# Crystals that contain platinum, calculated minimum optical phonon frequency, density of states near the Fermi level and Fermi velocity

The table lists minimum optical phonon frequency, density of states near the Fermi level and Fermi velocity for 6 crystals that contain platinum. All values were calculated at the HSEsol level with the unnamed plane-wave code.

```
crystal,min. optical phonon at Γ (cm⁻¹),DOS within 0.2 eV of the Fermi level (states/eV per atom),mean Fermi velocity (×10⁵ m/s)
PtSiGe (half-Heusler),70.30,0.31,11.0
PdPtSi (half-Heusler),186.43,0.37,7.6
PtRu3 (Cu3Au type),144.49,0.72,7.7
Al3Pt (Cu3Au type),107.01,0.36,7.9
CoPtSi (half-Heusler),257.63,0.29,9.6
PtRhSi (half-Heusler),227.97,0.25,11.3
```

PtRu3 has the highest density of states near the Fermi level here (0.72 states/eV per atom). PtRhSi has the lowest (0.25 states/eV per atom). Where the Fermi velocity is higher, the density of states near the Fermi level is usually lower. The tendency does not hold for PtSiGe compared with CoPtSi. PtSiGe has the higher Fermi velocity, 11.0 ×10⁵ m/s against 9.6 ×10⁵ m/s. Its density of states near the Fermi level of 0.31 states/eV per atom is still higher than the 0.29 states/eV per atom of CoPtSi.